Calculations with PBE in the unnamed plane-wave code provided the substitution energy and density of states near the Fermi level of the 7 point defects in crystals that contain palladium collected in the following table.

```
crystal       crystal structure                      defect  substitution energy (eV)  DOS within 0.4 eV of the Fermi level (states/eV per atom)
Mn3PdTe4                   C2/m  Ni-doped, cell of 32 atoms                     0.135                                                       0.54
GdPd2P2                  I4/mmm  Ni-doped, cell of 25 atoms                     0.012                                                       0.54
BaPd2As2                 I4/mmm  Sr-doped, cell of 25 atoms                    −0.016                                                       0.49
La2Au5Pd5                 P-3m1   Y-doped, cell of 36 atoms                     0.368                                                       0.41
PdPt5Si3                     C2  Co-doped, cell of 36 atoms                     0.471                                                       0.32
Ni2PdPtSi4                   Pm  Au-doped, cell of 32 atoms                     1.904                                                       0.31
Ni3Pd2Pt3Si4                 Pm  Ge-doped, cell of 24 atoms                     0.770                                                       0.22
```

The highest substitution energy in the table belongs to Au-doped Ni2PdPtSi4, with 1.904 eV. The lowest substitution energy is that of Sr-doped BaPd2As2, with −0.016 eV. In general, the substitution energy tends to be lower where the density of states near the Fermi level is higher.

A counterexample is provided by Ni-doped Mn3PdTe4 and Sr-doped BaPd2As2. With a density of states near the Fermi level of 0.54 states/eV per atom, Ni-doped Mn3PdTe4 exceeds the 0.49 states/eV per atom of Sr-doped BaPd2As2 in this respect, yet its substitution energy is higher: 0.135 eV, as opposed to −0.016 eV for Sr-doped BaPd2As2. On average, the substitution energy is 1.048 eV for the 3 crystals that contain silicon and 0.125 eV for the others.

The defects are treated as neutral, and their energies refer to the exchange of atoms with the pure elements.